Comparison of crystals of space group R3m by band gaps

We calculate band gaps for 8 crystals of space group R3m with HSE06@PBE, using GPAW 26.7.0, and list them below. All structures were relaxed with LDA before these calculations. The formula alone fixes the mean atomic mass, so no calculation enters that column.

```
crystal    band gap (eV)  mean atomic mass (u)
NaCNO               6.02                    16
K2TaNbO6            3.76                    45
CaHfO2F2            7.53                    48
Al2SbAs             1.19                    63
CaPt3PbO8           1.72                    74
ZnPbS2              1.13                    84
CdPbS2              1.68                    96
HgPbS2              1.47                   118
```

At the top in band gap stands CaHfO2F2 with 7.53 eV, at the bottom ZnPbS2 with 1.13 eV. Across the table, band gaps and mean atomic masses mostly move in opposite directions. Exceptions exist, among them CdPbS2 and Al2SbAs. The band gap of CdPbS2 is larger (1.68 eV versus 1.19 eV), while its mean atomic mass is higher (96 u versus 63 u).